Calculated values of formation energy, elastic constant C33 and Young's modulus are given for 8 crystals of space group R-3m. All calculations were carried out in UPET at the PET-OMAD-S level.

```
crystal     formation energy (eV/atom)  C33 (GPa)  Young's modulus (GPa)
CsLaS2                           -1.79         72                  45.56
Ca2AsBr                          -1.62         49                  49.68
Ca2AsCl                          -1.69         62                  59.83
GaAuTe2                          -0.12         97                  76.20
Al2PN                            -0.56        336                 146.22
CuAg3Ru4                          0.52        315                 180.30
TiTaAl2Ru4                       -0.75        365                 291.02
Zr5C2N3                          -1.61        387                 362.86
```

At the upper end of the range of Young's modulus lies Zr5C2N3 with 362.86 GPa. At the lower end lies CsLaS2 with 45.56 GPa. For most crystals in the table, a higher Young's modulus is accompanied by a higher elastic constant C33. An exception to this tendency is Ca2AsBr: its Young's modulus is higher than that of CsLaS2 (49.68 GPa against 45.56 GPa), yet its elastic constant C33 is lower (49 GPa against 72 GPa).